## Maximum atomic spin moment and maximum gap near the Fermi level across point defects in crystals that contain silicon

This table lists 12 point defects in crystals that contain silicon. For each one it gives the maximum atomic spin moment and maximum gap near the Fermi level. All values were calculated with WC in SIESTA. We didn't relax the structures in this step. They'd been relaxed with PBE before.

\begin{tabular}{lrrrr}
\hline
crystal & crystal structure & defect & max. spin moment of an atom (μB) & max. gap near the Fermi level (eV) \\
\hline
Na2MgSiO4 & Pc & Na vacancy (site 2 of 2), cell of 31 atoms & 0.14 & 3.74 \\
Si3Ge3N8 & R3 & N vacancy (next to 3 Ge), cell of 27 atoms & 0.15 & 1.55 \\
SiGeN2O & Cm & F-doped, cell of 30 atoms & 0.16 & 2.36 \\
Si3N4 & P6\_3/m & N vacancy (site 2 of 2), cell of 27 atoms & 0.20 & 2.17 \\
YTaSi2O8 & I-4m2 & H interstitial, cell of 37 atoms & 0.31 & 3.31 \\
Si5GeN8 & I-4 & N vacancy (next to 1 Ge and 2 Si), cell of 27 atoms & 0.33 & 1.18 \\
SiO2 & P1 & B-doped, cell of 24 atoms & 0.34 & 5.79 \\
Mg4SiGeO8 & P3m1 & Mg vacancy (site 1 of 2), cell of 27 atoms & 0.36 & 3.52 \\
Si3GeSn4O16 & Imm2 & Sn vacancy (site 3 of 4), cell of 23 atoms & 0.55 & 1.31 \\
Zr2SiGeO8 & I-4 & Zr vacancy (site 1 of 2), cell of 23 atoms & 0.60 & 3.24 \\
Si2GeN4 & Pm & 6.25\% C & 0.69 & 2.40 \\
SiGeO4 & C222\_1 & P-doped, cell of 24 atoms & 0.78 & 1.64 \\
\hline
\end{tabular}

The maximum atomic spin moment runs from 0.14 μB for the Na vacancy in Na2MgSiO4 up to 0.78 μB for P-doped SiGeO4. Sort by the maximum atomic spin moment and look at the maximum gap near the Fermi level. It jumps around. No clear relation. There are 8 crystals here that contain germanium. On average their maximum atomic spin moment is 0.45 μB, against 0.25 μB for the remaining ones.